Each row of the table is one of 9 films that contain aluminium, and the columns give its mean nearest-neighbour distance and surface energy. The numbers were calculated in UPET 0.3.1 with PET-OMat-S.

```
crystal         crystal structure    film  mean nearest-neighbour distance (Å)  surface energy (J/m²)
ScAlN2(010)                  Pmmn   8.7 Å                               2.0906                    1.0
Hf2AlN(11-20)            P6_3/mmc   7.9 Å                               2.3089                    1.9
AlGa4AsP4(100)               Imm2   7.8 Å                               2.3716                    0.7
Al2CoNi(110)               P4/mmm   8.2 Å                               2.4375                    1.8
AlAu(010)                  P2_1/m   7.0 Å                               2.5348                    1.0
Al4CuPt(100)                 I422  12.3 Å                               2.5404                    1.2
Al3Sb2As(010)                Imm2  19.1 Å                               2.5554                    0.5
AlCuTe2(110)                I-42d   8.5 Å                               2.5684                    0.3
Al3Ga(100)                 P2_1/m   6.6 Å                               2.8455                    0.6
```

Across the table, a larger mean nearest-neighbour distance tends to go with a lower surface energy. Compare Al4CuPt(100) with AlGa4AsP4(100). Although Al4CuPt(100) has the larger mean nearest-neighbour distance (2.5404 Å, against 2.3716 Å), its surface energy of 1.2 J/m² is higher than the 0.7 J/m² of AlGa4AsP4(100).

Likewise, the mean nearest-neighbour distance of Al2CoNi(110) (2.4375 Å) is larger than the mean nearest-neighbour distance of ScAlN2(010) (2.0906 Å), whereas the surface energy of Al2CoNi(110) (1.8 J/m²) is higher than that of ScAlN2(010) (1.0 J/m²). Of the crystals listed, Hf2AlN(11-20) has the highest surface energy (1.9 J/m²) and AlCuTe2(110) the lowest (0.3 J/m²). Compare Al4CuPt(100) and AlCuTe2(110). Their mean nearest-neighbour distances, 2.5404 Å and 2.5684 Å, are close, while their surface energies are not: 1.2 J/m² for Al4CuPt(100), 0.3 J/m² for AlCuTe2(110).